**Effective electron mass and minimum direct gap of crystals that contain oxygen**

In this exercise we look at 9 crystals that contain oxygen. For each one, the effective electron mass and minimum direct gap were calculated with LDA, using SIESTA. A relaxation with r2SCAN+rVV10 provided the crystal structures for these calculations.

| crystal | structure | electron mass (mₑ) | minimum direct gap (eV) |
|---|---|---|---|
| Si3SnO6 | R3 | 1.25 | 1.7 |
| Hg2MoO4 | C2/c | 0.60 | 1.8 |
| Mg2ZnGe3O6 | Pm | 0.56 | 1.8 |
| SnPb3O6 | R3 | 0.79 | 2.0 |
| PbO | Pbcm | 0.33 | 2.2 |
| WMoO6 | Pmn2_1 | 0.79 | 2.2 |
| NbSn2BiO6 | R3 | 1.18 | 2.4 |
| HfSnO3 | R-3 | 0.97 | 3.1 |
| B2O3 | R-3c | 0.65 | 4.7 |

If we sort the crystals by effective electron mass, the minimum direct gap values come out in no recognisable order.